# Computed ionisation energy, electron affinity and band gap in films that contain germanium

Shown below are 10 films that contain germanium with their ionisation energy, electron affinity and band gap. All values were calculated with LDA using SIESTA 5.4.2. Before these calculations, the structures were relaxed with a different method, PBEsol.

```
crystal          crystal structure              film  ionisation energy (eV)  electron affinity (eV)  band gap (eV)
SiGeO4(010)                 P2_1/c             6.5 Å                     8.7                     5.8          2.873
Al2Ga2GeO8(001)               C2/m            15.2 Å                     7.0                     5.7          1.331
SiGeN2O(010)                    Cc            11.3 Å                     6.8                     4.4          2.434
ZnGeN2(100)                 Pna2_1             8.2 Å                     5.7                     4.5          1.177
SiGe(001)                     Pmma   5.5 Å, H-capped                     5.3                     3.5          1.799
Ge3Sn(11-20)                   R3m   4.2 Å, H-capped                     5.0                     3.3          1.660
Si3Ge(11-20)                  P3m1   7.7 Å, H-capped                     4.9                     3.3          1.621
SiGe3(10-11)                  R-3m   6.8 Å, H-capped                     4.8                     3.5          1.261
GeSn2C(100)                 Pmn2_1             7.8 Å                     4.6                     4.3          0.282
GeC(10-10)                wurtzite  14.0 Å, H-capped                     4.4                     1.9          2.511
```

Of the crystals in the table, SiGeO4(010) has the largest electron affinity at 5.8 eV, and GeC(10-10) has the smallest, at 1.9 eV. Crystals with a larger electron affinity tend to have a higher ionisation energy as well. GeSn2C(100) and Ge3Sn(11-20) go against this tendency. The electron affinity of GeSn2C(100) is larger (4.3 eV against 3.3 eV), while its ionisation energy is lower: 4.6 eV against 5.0 eV. On average, the electron affinity is 5.3 eV for the 3 crystals that contain oxygen and 3.5 eV for the rest.